For 12 films that contain carbon, the surface energy and density of states near the Fermi level were calculated with PBEsol. The calculations were run in the unnamed code, and the results are collected in the table below.

| crystal | crystal structure | film | surface energy (J/m²) | DOS within 0.2 eV of the Fermi level (states/eV per atom) |
|---|---|---|---|---|
| Nb2V2CN3(100) | Imm2 | 4.3 Å | 3.19 | 0.95 |
| Hf6Al2CN(110) | C2/m | 6.3 Å | 2.49 | 0.92 |
| TiTaC(11-20) | P3m1 | 10.7 Å | 3.27 | 0.81 |
| Nb4C3(11-20) | R-3m | 4.7 Å | 3.39 | 0.80 |
| Cr2GaC(10-10) | P6_3/mmc | 12.3 Å | 2.84 | 0.77 |
| TiWPC(11-20) | R3m | 9.4 Å | 2.41 | 0.64 |
| HfMoCN(11-20) | P3m1 | 8.9 Å | 2.92 | 0.59 |
| Ta2C(10-10) | CdI2 type | 16.1 Å | 3.98 | 0.58 |
| ZrTaC2(010) | C2/m | 4.8 Å | 3.68 | 0.44 |
| TiTaCN(11-20) | R3m | 9.2 Å | 3.21 | 0.34 |
| Si3Ge3Sn2C2(11-20) | R3m | 5.6 Å | 0.60 | 0.33 |
| ZrTa2C3(100) | P2_1/m | 16.6 Å | 3.47 | 0.30 |

The surface energy ranges from 0.60 J/m² for Si3Ge3Sn2C2(11-20) to 3.98 J/m² for Ta2C(10-10). In this table, the surface energy and the density of states near the Fermi level show no clear relation.